The table lists the lattice parameter a and longitudinal speed of sound of 6 crystals of space group P-43m, which we calculate with Tersoff in LAMMPS.

```
crystal   a (Å)  longitudinal speed of sound (km/s)
SiGe7    5.6276                                5.57
Si3Ge5   5.5699                                6.10
Si5Ge3   5.5138                                6.78
Si7Ge    5.4590                                7.76
Si7C     5.1388                                9.19
SiC7     3.7767                               15.49
```

The order by lattice parameter a is the exact reverse of the order by longitudinal speed of sound for every crystal in the table. SiC7 has the highest longitudinal speed of sound in the table (15.49 km/s), and SiGe7 has the lowest longitudinal speed of sound (5.57 km/s).